Below are the effective hole mass and formation energy of 9 crystals that contain bismuth, as calculated using optB88-vdW in SIESTA. The mean atomic mass is derived from the formula, not from the calculations.

| crystal | hole mass (mₑ) | formation energy (eV/atom) | mean atomic mass (u) |
|---|---|---|---|
| LiBiO3 (R-3) | 3.28 | -1.30 | 52.78 |
| Sn2Pb4Bi2O13 (Imm2) | 1.77 | -1.33 | 80.58 |
| TaBiBr8 (P2/m) | 0.83 | -1.17 | 102.92 |
| Ba2NbBiO6 (I4/m) | 0.42 | -2.85 | 67.25 |
| CaMgBiF (P4/nmm) | 0.38 | -1.98 | 73.09 |
| CaZnBiF (P4/nmm) | 0.32 | -1.81 | 83.36 |
| GaBiTeSe2 (Cm) | 0.30 | -0.38 | 112.85 |
| Bi2SeS2 (P2/m) | 0.18 | -0.57 | 112.21 |
| Al3BiSb2 (I-4m2) | 0.10 | -0.18 | 88.91 |

For effective hole mass, the extremes are LiBiO3 at 3.28 mₑ and Al3BiSb2 at 0.10 mₑ, the former being the largest and the latter the smallest in the table. On the whole, crystals with a higher mean atomic mass have a smaller effective hole mass. This does not hold for every pair. Sn2Pb4Bi2O13 has the higher mean atomic mass (80.58 u against 67.25 u for Ba2NbBiO6), yet its effective hole mass is larger: 1.77 mₑ against 0.42 mₑ. Averaged over the 3 crystals that contain oxygen, the effective hole mass is 1.82 mₑ. For the others the mean is 0.35 mₑ.